Transverse speed of sound and shear modulus of crystals that contain arsenic

The numbers in this table are calculated, not measured: transverse speed of sound and shear modulus for 14 crystals that contain arsenic, from PET-OMAD-S runs in UPET.

```
crystal       structure  transverse speed of sound (km/s)  shear modulus (GPa)
In4Cu2AsPSe4       C222                              2.03                 23.0
AlIn5As3P3           Pm                              2.43                 29.0
B5SbAsP3            R3m                              4.91                104.6
Al4Bi2SbAs        P-42m                              2.18                 24.8
TiWAsP             Imm2                              3.35                103.7
BaRu2As2         I4/mmm                              2.23                 38.9
Al2Ga2InAs5         R3m                              2.62                 32.6
Cd2Sn2As3P           C2                              2.16                 25.5
Al2In6AsP7         P3m1                              2.69                 31.7
LuYBiAs             R3m                              1.81                 28.2
BaMg2BiAs          C2/m                              2.25                 26.6
ZnSnAsP              Cc                              2.51                 32.1
AlGa2In3As6        P31m                              2.37                 29.4
TaSiAs           P4/nmm                              3.09                 94.7
```

Roughly speaking, transverse speed of sound follows shear modulus: a higher shear modulus mostly goes with a higher transverse speed of sound. BaRu2As2 and AlIn5As3P3 don't fit this. The shear modulus of BaRu2As2 is higher (38.9 GPa vs. 29.0 GPa), but its transverse speed of sound of 2.23 km/s is lower than the 2.43 km/s of AlIn5As3P3.

The shear modulus of B5SbAsP3 (104.6 GPa) is almost that of TiWAsP (103.7 GPa), while the transverse speed of sound is 4.91 km/s for B5SbAsP3 and 3.35 km/s for TiWAsP. B5SbAsP3 comes out with the highest shear modulus, 104.6 GPa. The lowest shear modulus belongs to In4Cu2AsPSe4, at 23.0 GPa.